For 12 crystals of two elements, I calculated the formation energies with r2SCAN+rVV10 in the unnamed code, and the results are in the table below. Keep in mind that the mean atomic mass comes from the formula, not from the calculations.

```json
[
  {"crystal": "RhAl", "structure": "CsCl type", "mean atomic mass (u)": 64.9, "formation energy (eV/atom)": -1.15},
  {"crystal": "Sr2Sb", "structure": "I4/mmm", "mean atomic mass (u)": 99.0, "formation energy (eV/atom)": -1.06},
  {"crystal": "NaSe", "structure": "P6_3/mmc", "mean atomic mass (u)": 51.0, "formation energy (eV/atom)": -0.99},
  {"crystal": "CoSi2", "structure": "fluorite", "mean atomic mass (u)": 38.4, "formation energy (eV/atom)": -0.43},
  {"crystal": "MoPt2", "structure": "Immm", "mean atomic mass (u)": 162.0, "formation energy (eV/atom)": -0.39},
  {"crystal": "NiSi2", "structure": "fluorite", "mean atomic mass (u)": 38.3, "formation energy (eV/atom)": -0.37},
  {"crystal": "PbSe", "structure": "zinc blende", "mean atomic mass (u)": 143.1, "formation energy (eV/atom)": -0.36},
  {"crystal": "CsH", "structure": "Pm-3m", "mean atomic mass (u)": 67.0, "formation energy (eV/atom)": -0.30},
  {"crystal": "Ni3Ge", "structure": "Pm-3m", "mean atomic mass (u)": 62.2, "formation energy (eV/atom)": -0.26},
  {"crystal": "GaAs", "structure": "rock salt", "mean atomic mass (u)": 72.3, "formation energy (eV/atom)": -0.05},
  {"crystal": "W5Ge3", "structure": "I4/mcm", "mean atomic mass (u)": 142.1, "formation energy (eV/atom)": 0.20},
  {"crystal": "SiC", "structure": "rock salt", "mean atomic mass (u)": 20.0, "formation energy (eV/atom)": 0.48}
]
```

The highest formation energy belongs to SiC (0.48 eV/atom), while RhAl has the lowest (-1.15 eV/atom). The formation energy and the mean atomic mass don't seem to be related in any clear way here.